Computed gap between filled and empty levels, change in volume per atom and distance to the site's neighbours across point defects in crystals that contain oxygen

For 9 point defects in crystals that contain oxygen I computed the gap between filled and empty levels, change in volume per atom and distance to the site's neighbours with r2SCAN in the unnamed plane-wave code, and the results are collected in the table below.

| crystal | crystal structure | defect | gap between filled and empty levels (eV) | change in volume (%) | mean distance to neighbours (Å) |
|---|---|---|---|---|---|
| SnO2 | rutile | 25% Pd | 0.46 | -2.9 | 2.014 |
| LaInCu2O4 | C2/m | Sn-doped, cell of 32 atoms | 0.00 | -1.4 | 2.123 |
| Sr3SnO | Pm-3m | Sb-doped, cell of 35 atoms | 0.00 | -0.4 | 3.662 |
| Sc2AlGaO6 | Cm | 12.5% Mg | 0.45 | -0.3 | 1.954 |
| Li2GeO3 | Cmc2_1 | Al-doped, cell of 36 atoms | 0.62 | -0.2 | 1.756 |
| Pb3O4 | Pbam | Ge-doped, cell of 28 atoms | 1.23 | -0.1 | 2.459 |
| Ba3SrTa2O9 | P6_3/m | Cl-doped, cell of 30 atoms | 0.69 | 2.5 | 3.064 |
| MgZn5O6 | P3m1 | Cl-doped, cell of 36 atoms | 0.00 | 4.1 | 2.430 |
| InBO3 | R-3c | Cl-doped, cell of 40 atoms | 0.00 | 5.3 | 1.852 |

Ge-doped Pb3O4 and Cl-doped MgZn5O6 have nearly the same distance to the site's neighbours (2.459 Å and 2.430 Å), yet their gap between filled and empty levels differs clearly, at 1.23 eV and 0.00 eV. Comparing the distance to the site's neighbours with the gap between filled and empty levels row by row, no consistent pattern shows up.